Point defects in crystals that contain tantalum: density of states near the Fermi level and defect formation energy

The density of states near the Fermi level and defect formation energy given here for 20 point defects in crystals that contain tantalum are computed values. They come from PBE calculations carried out with SIESTA 5.4.2.

```
crystal       crystal structure                                                      defect  DOS within 0.4 eV of the Fermi level (states/eV per atom)  defect formation energy (eV)
Ba2LaTaCu2O8             P4/mmm                                Ba vacancy, cell of 27 atoms                                                      0.436                         8.095
ZrTaC2                   P4/mmm                                Ta vacancy, cell of 31 atoms                                                      0.238                         5.800
ZrTaCN                     P3m1                                Ta vacancy, cell of 35 atoms                                                      0.274                         5.356
TaSi3C4                    P3m1            C-on-Si antisite (site 1 of 3), cell of 32 atoms                                                      0.225                         3.625
TaNbN2                     Pmm2                                Nb vacancy, cell of 31 atoms                                                      0.218                         3.542
TaVC                       P3m1                                 C vacancy, cell of 26 atoms                                                      0.638                         2.800
TaNbAl6                    C2/m  Al vacancy (next to 8 Al, 3 Nb and 1 Ta), cell of 23 atoms                                                      0.388                         2.713
TaWB2                      R-3m                            C interstitial, cell of 29 atoms                                                      0.301                         2.245
TaSi2                    P6_222                                Si vacancy, cell of 26 atoms                                                      0.306                         2.206
TaPt4MoSi6                   Pm           Mo-on-Pt antisite (site 2 of 4), cell of 24 atoms                                                      0.403                         2.062
TaGe2                    P6_222                                Ta vacancy, cell of 26 atoms                                                      0.343                         1.980
Ti3TaSi4                   Pmmm                                Ta vacancy, cell of 31 atoms                                                      0.634                         1.293
TiTaSiC3                   Imm2         C vacancy (next to 2 Si and 2 Ta), cell of 29 atoms                                                      0.372                         1.236
TaN                       P-62m                                 N vacancy, cell of 35 atoms                                                      0.193                         0.982
Hf2Ta3C5                   C2/m                   C vacancy (site 1 of 3), cell of 29 atoms                                                      0.271                         0.888
TaSiC2                     P3m1                  C vacancy (next to 4 Ta), cell of 31 atoms                                                      0.259                         0.731
TaMoN                    P4/nmm                            N interstitial, cell of 25 atoms                                                      0.334                         0.543
TaWN2                      Imm2                                Ta vacancy, cell of 31 atoms                                                      0.260                         0.431
TaNb2C3                    Immm                         Ta-on-Nb antisite, cell of 30 atoms                                                      0.348                        -0.100
TaNbC                      P3m1                         Ta-on-Nb antisite, cell of 27 atoms                                                      0.371                        -0.161
```

Density of states near the Fermi level and defect formation energy show no clear relation in this table. Of all crystals listed, the Ba vacancy in Ba2LaTaCu2O8 has the highest defect formation energy (8.095 eV). The Ta-on-Nb antisite in TaNbC has the lowest defect formation energy (-0.161 eV). The density of states near the Fermi level of the Ta vacancy in ZrTaCN (0.274 states/eV per atom) is close to that of the C vacancy in Hf2Ta3C5 (0.271 states/eV per atom). The defect formation energy, however, is 5.356 eV for the Ta vacancy in ZrTaCN and 0.888 eV for the C vacancy in Hf2Ta3C5. All defects are neutral. Their energies refer to atoms exchanged with the pure elements.